**Maximum shift of a host atom, gap between filled and empty levels and maximum atomic spin moment across point defects in crystals that contain oxygen**

Below are 6 point defects in crystals that contain oxygen. The maximum shift of a host atom, gap between filled and empty levels and maximum atomic spin moment shown for them are PBEsol results from VASP.

| crystal | crystal structure | defect | max. shift of a host atom (Å) | gap between filled and empty levels (eV) | max. spin moment of an atom (μB) |
|---|---|---|---|---|---|
| ZnN2O6 | Pa-3 | Zn vacancy, cell of 35 atoms | 0.15 | 0.000 | 0.1 |
| ZnCdSiO4 | I2_12_12_1 | Zn-on-Si antisite, cell of 28 atoms | 0.34 | 0.033 | 0.3 |
| Fe3PO7 | R3m | P-on-Fe antisite, cell of 33 atoms | 0.80 | 0.000 | 4.0 |
| Li4GeO4 | Cmcm | Li vacancy (site 1 of 2), cell of 35 atoms | 1.18 | 0.000 | 0.1 |
| CaNi2O4 | I4_1/a | Ni vacancy, cell of 27 atoms | 1.34 | 0.184 | 0.7 |
| CaH12Br2O6 | P321 | Br interstitial, cell of 43 atoms | 2.80 | 0.499 | 0.4 |

Put the gap between filled and empty levels next to the maximum shift of a host atom. Where the gap between filled and empty levels is larger, the maximum shift of a host atom is mostly larger as well. Compare the Zn-on-Si antisite in ZnCdSiO4 with the Li vacancy in Li4GeO4. The gap between filled and empty levels is 0.033 eV for the Zn-on-Si antisite in ZnCdSiO4 and 0.000 eV for the Li vacancy in Li4GeO4. The maximum shift of a host atom is 0.34 Å for the Zn-on-Si antisite in ZnCdSiO4 and 1.18 Å for the Li vacancy in Li4GeO4. So here the trend breaks, since the maximum shift of a host atom of the Zn-on-Si antisite in ZnCdSiO4 is smaller.